**Maximum atomic spin moment and density of states near the Fermi level of films that contain manganese**

I run RPBE calculations in SIESTA 5.4.2 for 11 films that contain manganese, and the table shows the resulting maximum atomic spin moment and density of states near the Fermi level. For the structures, I rely on relaxations done with PBE before the present calculations.

| crystal | crystal structure | film | max. spin moment of an atom (μB) | DOS within 0.2 eV of the Fermi level (states/eV per atom) |
|---|---|---|---|---|
| MnZnPd2(110) | Pmmm | 6.7 Å | 4.3 | 0.4 |
| YMnAs2(100) | P4/nmm | 7.7 Å | 2.9 | 0.5 |
| MnPt3(111) | Cu3Au type | 11.3 Å | 4.3 | 0.9 |
| MnSi(001) | P2_13 | 4.5 Å | 3.0 | 0.6 |
| CaMnSi(100) | P4/nmm | 7.9 Å | 2.8 | 0.6 |
| MnBe3B2(111) | – | 11 Å, Mn at the surface | 3.1 | 0.5 |
| Mn3CdTe4(10-10) | P-3m1 | 11.0 Å | 4.3 | 0.6 |
| MnFeCo5(100) | – | 8 Å, Mn at the surface | 3.9 | 1.1 |
| Ti2MnCo(110) | P4/mmm | 8.4 Å | 2.4 | 0.8 |
| MnNi2Sn(110) | Heusler | 8.6 Å | 4.1 | 0.6 |
| LaMnSi2(001) | Cmcm | 8.1 Å | 3.1 | 0.6 |

In this table, the maximum atomic spin moment does not follow the density of states near the Fermi level in any clear way. The crystals that contain silicon (3 of them) have a mean maximum atomic spin moment of 3.0 μB, the others one of 3.7 μB.